Below are 15 films that contain sulfur with their electron affinity, ionisation energy and band gap. The values come from HSE03 calculations run in VASP. The structures were relaxed with a different method, PBE, before these calculations.

```
crystal           crystal structure                    film  electron affinity (eV)  ionisation energy (eV)  band gap (eV)
Li2S(111)              antifluorite                  16.5 Å                    1.02                   5.221           4.20
Be3Se2S(11-20)                    –  11 Å, S at the surface                    2.68                   6.517           3.83
NaBiS2(100)                    Fdd2                   8.1 Å                    2.95                   5.257           2.30
Pb5TeS4(11-20)                 R-3m                   4.3 Å                    3.06                   5.135           2.08
AlAgSeS(010)                     Cc                   4.2 Å                    3.27                   6.755           3.48
SnPb2TeS2(11-20)               P3m1                   8.7 Å                    3.38                   4.698           1.32
CdZnS2(11-20)                   R3m                   4.0 Å                    3.42                   6.626           3.21
Cd2TeS(11-20)                     –  8 Å, Te at the surface                    3.64                   6.126           2.48
GeSnS2(010)                      Cm                   7.9 Å                    3.67                   5.092           1.42
Ge2TeS(010)                      Cm                   4.0 Å                    3.85                   5.325           1.48
Cd2SeS(11-20)                     –  8 Å, Se at the surface                    3.96                   6.474           2.51
Pb3Te2S(10-10)                P-3m1                   3.9 Å                    4.10                   4.394           0.29
CdBiS2Br(100)                  C2/m                  13.2 Å                    4.17                   5.519           1.35
CdHgSeS(11-20)                    –   9 Å, S at the surface                    4.44                   6.178           1.74
TiS2(110)                    Pca2_1                  12.7 Å                    4.61                   5.851           1.24
```

The electron affinity is largest for TiS2(110), at 4.61 eV, and smallest for Li2S(111), at 1.02 eV. As a rule here, the band gap is smaller in crystals whose electron affinity is larger. Cd2SeS(11-20) and SnPb2TeS2(11-20) go against this. Although Cd2SeS(11-20) has the larger electron affinity of the two (3.96 eV and 3.38 eV), its band gap of 2.51 eV is larger than the 1.32 eV of SnPb2TeS2(11-20). The electron affinity of SnPb2TeS2(11-20) is 3.38 eV, close to the 3.42 eV of CdZnS2(11-20). The band gap, however, is 1.32 eV for SnPb2TeS2(11-20) and 3.21 eV for CdZnS2(11-20).